## Distance to the site's neighbours, change in volume per atom and maximum gap near the Fermi level of point defects in crystals that contain bismuth

The table below lists the distance to the site's neighbours, change in volume per atom and maximum gap near the Fermi level of 10 point defects in crystals that contain bismuth, all calculated with PBEsol in VASP.

```
crystal     crystal structure                      defect  mean distance to neighbours (Å)  change in volume (%)  max. gap near the Fermi level (eV)
BiVO4                  I4_1/a  Mg-doped, cell of 24 atoms                           2.3311                 -5.37                                 2.0
Sc2Ni2BiSb                R3m                    14.3% Se                           2.5659                 -0.80                                 0.2
ZrCoBi           half-Heusler  Sb-doped, cell of 24 atoms                           2.6110                 -0.68                                 1.0
YBi2ClO4               P4/mmm                      25% Cd                           2.1717                 -0.56                                 1.5
BiFeO3                    R3c  Mn-doped, cell of 30 atoms                           1.9587                 -0.41                                 0.5
AlFe2BiO6                  R3  Pb-doped, cell of 40 atoms                           2.5011                 -0.36                                 0.2
LiPb2BiO6                  R3  Ta-doped, cell of 30 atoms                           2.0137                  0.00                                 0.8
LaSc2BiO6                  R3                      25% Zr                           2.0980                  0.08                                 1.8
NaTi2BiO6                  R3                      25% Nb                           1.9928                  1.17                                 2.4
BiSbO4                   Cmmm   F-doped, cell of 24 atoms                           2.0113                  1.90                                 0.7
```

The distance to the site's neighbours ranges from 1.9587 Å for Mn-doped BiFeO3 up to 2.6110 Å for Sb-doped ZrCoBi. The distance to the site's neighbours and the change in volume per atom mostly pull in opposite directions here: a larger distance to the site's neighbours usually comes with a smaller change in volume per atom. LaSc2BiO6 with 25% Zr goes against this: its distance to the site's neighbours is larger than that of Mn-doped BiFeO3 (2.0980 Å against 1.9587 Å), yet its change in volume per atom is larger (0.08 % against -0.41 %).